Maximum atomic spin moments of crystals that contain iron

This entry holds the maximum atomic spin moments of 13 crystals that contain iron, as calculated with PBE in Quantum ESPRESSO. Before these calculations, all structures were relaxed with LDA. Unlike the other columns, the mean atomic mass is taken from the formula rather than calculated.

```
crystal      structure  max. spin moment of an atom (μB)  mean atomic mass (u)
ZrGa6Fe6          Immm                               1.8                 64.97
VFeO4             Cmmm                               1.3                 28.46
Fe2Pd9Pt        P4/mmm                               3.3                105.38
SrFeSO2         P4/mmm                               2.7                 41.50
Fe2NiPdPt2          Cm                               3.0                111.16
FeNiB2            Amm2                               0.8                 34.04
HfGa6Fe6          Immm                               1.8                 71.68
SrFe2PbO6       P4/mmm                               2.6                 50.25
Fe2Ni9Pt        P4/mmm                               2.8                 69.58
YFeO3             R-3c                               1.8                 38.55
FeCoNi2B4         Pmm2                               0.9                 34.43
Fe2B            I4/mcm                               1.6                 40.83
FeNi3       Cu3Au type                               2.8                 57.98
```

The largest maximum atomic spin moment in the table belongs to Fe2Pd9Pt (3.3 μB), the smallest to FeNiB2 (0.8 μB). Crystals with a higher mean atomic mass tend to have a larger maximum atomic spin moment as well, though not in every case. ZrGa6Fe6 and SrFeSO2 go against this tendency. ZrGa6Fe6 has the higher mean atomic mass (64.97 u against 41.50 u), yet its maximum atomic spin moment is smaller (1.8 μB against 2.7 μB). With mean atomic masses of 41.50 u and 40.83 u, SrFeSO2 and Fe2B are close in mean atomic mass, yet the maximum atomic spin moment is 2.7 μB for SrFeSO2 and 1.6 μB for Fe2B.